For 16 films that contain germanium, the density of states near the Fermi level and mean nearest-neighbour distance were obtained from PBE calculations carried out in VASP 6.6.1, and the results are compiled below.

```
crystal,crystal structure,film,DOS within 0.2 eV of the Fermi level (states/eV per atom),mean nearest-neighbour distance (Å)
Ni2SiGe(010),P2_1/m,3.4 Å,0.637,2.257
CoNiSiGe(010),P2_1/m,9.7 Å,0.498,2.267
CoGe(110),C2/m,3.6 Å,0.955,2.277
NiGe(100),–,"8 Å, Ge at the surface",0.565,2.381
NiPdGe(11-20),P3m1,8.1 Å,0.749,2.421
Ni2Ru2SiGe(11-20),P3m1,4.1 Å,1.187,2.425
AlNi2Ge(001),–,"10 Å, Ge at the surface",0.767,2.459
MnGe(001),P2_13,4.8 Å,0.739,2.467
AlPt2Ge3(100),–,"12 Å, Al at the surface",0.527,2.478
TiPtSiGe(100),Pmn2_1,7.3 Å,0.744,2.482
PdPtGe2(010),Pmc2_1,18.8 Å,0.454,2.501
LaPt2SiGe(100),P4/nmm,4.4 Å,0.748,2.553
TiMoGe2(010),P-6m2,9.1 Å,0.873,2.589
ZrTiGe2(010),Amm2,5.8 Å,0.880,2.696
SrAlGe(11-20),P-6m2,8.7 Å,0.517,2.786
Mg5Ge(10-10),R32,7.8 Å,0.425,2.833
```

No clear relation between mean nearest-neighbour distance and density of states near the Fermi level is apparent in this set.